For 11 films that contain copper, the electron affinity, ionisation energy and surface energy were calculated with PBE using VASP 6.6.1, and the results are given below.

```
crystal            crystal structure    film  electron affinity (eV)  ionisation energy (eV)  surface energy (J/m²)
Na2InCuP2(001)                 P-4m2  21.3 Å                     2.2                    2.22                   0.24
LaInCu2O4(010)                  C2/m   7.3 Å                     2.9                    4.23                   0.55
SrCaCu2Sb2(11-20)              P-3m1   9.0 Å                     3.0                    3.36                   0.70
Li4CuAgSb2(11-20)                R3m   9.2 Å                     3.2                    3.50                   0.45
InCuSe2(11-20)                   R3m   4.2 Å                     4.1                    5.28                   0.20
CuSbS2(010)                     Pnma   3.8 Å                     4.1                    4.92                   0.12
InCu3O2(0001)                   R-3m   9.8 Å                     4.2                    4.48                   0.10
Cu2O(111)                      Pn-3m  12.5 Å                     4.4                    4.79                   0.76
CrCuAsBr(11-20)                  R3m   7.4 Å                     4.4                    4.78                   0.07
AlIn2Cu3O6(100)                 C2/m  14.3 Å                     5.5                    5.66                   1.59
Cu2P2O7(110)                    C2/m  10.4 Å                     6.6                    6.65                   0.31
```

In this table, electron affinity and ionisation energy tend to rise together. CrCuAsBr(11-20) has a larger electron affinity than InCuSe2(11-20) (4.4 eV against 4.1 eV), yet its ionisation energy is lower: 4.78 eV against 5.28 eV. The ionisation energy ranges from 2.22 eV for Na2InCuP2(001) to 6.65 eV for Cu2P2O7(110). The mean ionisation energy is 5.16 eV among the 5 crystals that contain oxygen and 4.01 eV among the others.